### Computed densities for crystals that contain chlorine

For 11 crystals that contain chlorine, the densities given below were obtained from SevenNet-l3i5 calculations carried out in SevenNet 0.13.0. The mean atomic mass is not a result of the calculations but follows directly from the chemical formula.

```
crystal                    mean atomic mass (u)  density (g/cm³)
PbClF (P6_3/mmc)                           87.2             6.61
LaLuCl2O2 (Imma)                           69.5             6.24
Y4PClO4 (C2/m)                             48.6             4.60
Cs2PtI3Cl3 (R3m)                          105.3             4.41
Ga2Sb2P3Cl3 (Pmm2)                         58.2             4.02
Ba2PCl (R-3m)                              85.3             3.96
Cs2HfCl6 (Fm-3m)                           73.0             3.52
GaSnCl5 (Immm)                             52.2             2.95
KCdCl3 (cubic perovskite)                  51.6             2.94
Mg2PCl (P3m1)                              28.8             2.22
LiCl (zinc blende)                         21.2             1.66
```

PbClF and LiCl mark the two ends of the density range, at 6.61 g/cm³ and 1.66 g/cm³ respectively. A higher mean atomic mass is, for most entries, accompanied by a higher density. Cs2HfCl6 and Y4PClO4 run counter to this tendency. With 73.0 u, Cs2HfCl6 has a higher mean atomic mass than Y4PClO4 with 48.6 u, but a lower density: 3.52 g/cm³ compared with 4.60 g/cm³. That Cs2HfCl6 is less dense than Y4PClO4 while having heavier atoms is explained by the greater room its atoms occupy, with a volume per atom of 34.47 Å³ against 17.54 Å³. Density is mean atomic mass divided by volume per atom, so this is the whole explanation.